## Density and mean nearest-neighbour distance computed for crystals of space group Cmmm

Calculated density and mean nearest-neighbour distance of 17 crystals of space group Cmmm (r2SCAN, the unnamed code).

| crystal | density (g/cm³) | mean nearest-neighbour distance (Å) |
|---|---|---|
| W4C3 | 16.29 | 2.15 |
| Ta5V | 15.26 | 2.78 |
| Co2WMo | 12.94 | 2.62 |
| TaWMo4 | 12.93 | 2.72 |
| NbRu | 10.21 | 2.71 |
| Zr2Hf2CN3 | 10.21 | 2.28 |
| V5Ir | 9.34 | 2.54 |
| ZrInCdNi2 | 8.53 | 2.59 |
| InWO4 | 8.34 | 1.98 |
| ZrHfTi2N4 | 8.10 | 2.20 |
| Ba2SrHf3O9 | 8.02 | 2.24 |
| ZrNb3C4 | 7.45 | 2.25 |
| Ge2Sn3O10 | 6.70 | 1.93 |
| InAsO4 | 6.39 | 1.87 |
| CaZr2PbO6 | 6.37 | 2.19 |
| InPO4 | 5.83 | 1.77 |
| NbVO4 | 5.22 | 1.99 |

W4C3 has the highest density (16.29 g/cm³), NbVO4 the lowest density (5.22 g/cm³). Mean nearest-neighbour distance and density tend to rise together. ZrInCdNi2 is an exception: its mean nearest-neighbour distance is larger than that of W4C3 (2.59 Å against 2.15 Å), yet its density is lower (8.53 g/cm³ against 16.29 g/cm³). The mean nearest-neighbour distance hardly separates W4C3 (2.15 Å) from CaZr2PbO6 (2.19 Å), while the density does, at 16.29 g/cm³ and 6.37 g/cm³. The 7 crystals that contain oxygen have a mean density of 6.70 g/cm³, the others one of 11.13 g/cm³.